Properties of films that contain indium: minimum direct gap and ionisation energy

Listed here are 7 films that contain indium together with their minimum direct gap and ionisation energy. All values were obtained from LDA calculations carried out in CP2K. For the relaxation of the structures, which was done first, r2SCAN was used.

```
crystal          crystal structure    film  minimum direct gap (eV)  ionisation energy (eV)
GaInF6(11-20)                  R-3  12.9 Å                     3.00                   10.03
In3BiS6(010)                P2_1/m   7.7 Å                     1.18                    6.15
Al2InBP4(11-20)               P3m1   7.5 Å                     1.36                    5.44
In3P2N(11-20)                 P3m1   7.9 Å                     0.78                    5.38
GaInSb2(11-20)                 R3m   8.9 Å                     0.81                    4.74
Sc4InN5(010)                  Immm   9.0 Å                     0.70                    4.29
Sc4AlInN6(010)                C2/m   9.4 Å                     1.02                    3.94
```

Of the crystals listed, GaInF6(11-20) has the largest minimum direct gap, at 3.00 eV, and Sc4InN5(010) has the smallest, at 0.70 eV. A higher ionisation energy tends to go with a larger minimum direct gap, although the relation is not strict. Against this tendency, the minimum direct gap of In3P2N(11-20) is smaller than that of Sc4AlInN6(010), 0.78 eV as opposed to 1.02 eV, even though In3P2N(11-20) has the higher ionisation energy of the two (5.38 eV as opposed to 3.94 eV).